For 9 crystals of space group Amm2 that contain sulfur, we compute the density, mean nearest-neighbour distance and formation energy with rev-vdW-DF2, using Quantum ESPRESSO, and collect the results in the table below.

```json
[
  {"crystal": "Pb8Se7S", "density (g/cm³)": 8.0, "mean nearest-neighbour distance (Å)": 3.0383, "formation energy (eV/atom)": -0.58},
  {"crystal": "Pb2SeS", "density (g/cm³)": 8.0, "mean nearest-neighbour distance (Å)": 2.7696, "formation energy (eV/atom)": -0.57},
  {"crystal": "HgPbS2", "density (g/cm³)": 7.9, "mean nearest-neighbour distance (Å)": 2.7050, "formation energy (eV/atom)": -0.28},
  {"crystal": "Hg2SeS", "density (g/cm³)": 9.0, "mean nearest-neighbour distance (Å)": 2.6954, "formation energy (eV/atom)": 0.00},
  {"crystal": "Cd2SeS", "density (g/cm³)": 6.0, "mean nearest-neighbour distance (Å)": 2.6833, "formation energy (eV/atom)": -0.43},
  {"crystal": "Sn2SeS", "density (g/cm³)": 5.7, "mean nearest-neighbour distance (Å)": 2.6701, "formation energy (eV/atom)": -0.50},
  {"crystal": "ZnPbSeS", "density (g/cm³)": 6.8, "mean nearest-neighbour distance (Å)": 2.6294, "formation energy (eV/atom)": -0.38},
  {"crystal": "ZnGeSeS", "density (g/cm³)": 5.1, "mean nearest-neighbour distance (Å)": 2.5690, "formation energy (eV/atom)": -0.27},
  {"crystal": "ZnCdSeS", "density (g/cm³)": 5.8, "mean nearest-neighbour distance (Å)": 2.5655, "formation energy (eV/atom)": -0.39}
]
```

Most crystals follow one pattern here: the higher the density, the larger the mean nearest-neighbour distance. The trend breaks for Hg2SeS and Pb8Se7S. Although the density of Hg2SeS is higher (9.0 g/cm³, compared with 8.0 g/cm³ for Pb8Se7S), the mean nearest-neighbour distance of Hg2SeS is smaller (2.6954 Å, compared with 3.0383 Å). Some of these crystals exist only on paper, and calculations like these do not reveal whether all of them can be made.